### Results for oxygen vacancies: maximum shift of a host atom and outward shift of the neighbours

This table holds calculated maximum shift of a host atom and outward shift of the neighbours for 8 oxygen vacancies, obtained with PBEsol in VASP.

\begin{tabular}{lrrrr}
\hline
crystal & crystal structure & defect & max. shift of a host atom (Å) & mean outward shift of neighbours (Å) \\
\hline
HfTi3O8 & Cmmm & O vacancy (site 2 of 3), cell of 23 atoms & 0.455 & 0.347 \\
TaNbO5 & P2/m & O vacancy (site 2 of 6), cell of 27 atoms & 0.349 & 0.080 \\
Mg3Zn2O5 & R-3m & O vacancy (next to 6 Mg), cell of 39 atoms & 0.018 & 0.017 \\
Mg5ZnO6 & C2/m & O vacancy (next to 4 Mg and 2 Zn), cell of 23 atoms & 0.268 & -0.034 \\
NaGaO2 & R-3m & O vacancy, cell of 27 atoms & 0.038 & -0.035 \\
ZrNbO4 & P-4m2 & O vacancy (10-fold site), cell of 23 atoms & 0.209 & -0.070 \\
MgZn5O6 & P3m1 & O vacancy (site 2 of 6), cell of 35 atoms & 0.313 & -0.217 \\
ScInSi2O7 & C2 & O vacancy (site 3 of 4), cell of 32 atoms & 0.338 & -0.338 \\
\hline
\end{tabular}

In this set, the outward shift of the neighbours did not follow the maximum shift of a host atom in any recognisable pattern. The O vacancy in HfTi3O8 had the largest maximum shift of a host atom, 0.455 Å, and the O vacancy in Mg3Zn2O5 the smallest, 0.018 Å.